## Crystals of four elements: computed formation energy, bulk modulus and minimum optical phonon frequency

Listed here are the formation energy, bulk modulus and minimum optical phonon frequency of 7 crystals of four elements. All values were obtained from r2SCAN+D3(BJ) calculations run in the unnamed code.

| crystal | formation energy (eV/atom) | bulk modulus (GPa) | min. optical phonon at Γ (cm⁻¹) |
|---|---|---|---|
| YSc2AlN4 (I4/mmm) | -1.8353 | 208 | -246.37 |
| YScInN3 (P3m1) | -1.4031 | 191 | 109.50 |
| PH13C16O2 (P-1) | -0.1672 | 13 | 44.26 |
| Ca3Ag3Bi2P (P-6) | -0.7268 | 60 | 50.68 |
| TiCd2SiO6 (Fm-3m) | -2.3059 | 235 | -278.64 |
| WMoSe3S (Pmn2_1) | -0.7730 | 54 | 24.31 |
| SrZrTeO2 (P4/mmm) | -2.4460 | 95 | -171.42 |

Formation energy and bulk modulus run roughly against each other: the crystals with a higher formation energy mostly have a lower bulk modulus. An exception is found for YSc2AlN4 and SrZrTeO2: YSc2AlN4 has the higher formation energy of the two (-1.8353 eV/atom against -2.4460 eV/atom), yet its bulk modulus is higher (208 GPa against 95 GPa). In terms of formation energy, PH13C16O2 comes out on top with -0.1672 eV/atom, and SrZrTeO2 at the bottom with -2.4460 eV/atom.

If a negative frequency is found in the phonon table, it corresponds to an imaginary mode, and the structure is then not stable in this form.